For each of 7 crystals that contain oxygen, the table gives effective hole mass, effective electron mass and minimum direct gap. Values are results of LDA calculations carried out with Quantum ESPRESSO 7.5. Geometry relaxation had been carried out with PBEsol and was not repeated here.

| crystal | structure | hole mass (mₑ) | electron mass (mₑ) | minimum direct gap (eV) |
|---|---|---|---|---|
| KCuO | I4/mmm | 4.15 | 0.5 | 1.4 |
| ScHf2AuO6 | Pmm2 | 1.87 | 0.4 | 1.8 |
| Sc2ZnO4 | spinel | 0.94 | 0.4 | 3.0 |
| CaHf2PbO6 | Amm2 | 0.61 | 0.7 | 3.3 |
| YBO3 | cubic perovskite | 0.70 | 0.6 | 3.8 |
| ZnCO3 | R-3c | 1.65 | 0.7 | 4.6 |
| CO2 | P4_12_12 | 1.40 | 0.9 | 6.6 |

The largest minimum direct gap in the table belongs to CO2 (6.6 eV), the smallest to KCuO (1.4 eV). Crystals with a larger minimum direct gap tend to have a larger effective electron mass as well, though not in every case. Sc2ZnO4 and KCuO do not follow this tendency. Sc2ZnO4 has the larger minimum direct gap (3.0 eV against 1.4 eV), but its effective electron mass (0.4 mₑ) is smaller than that of KCuO (0.5 mₑ).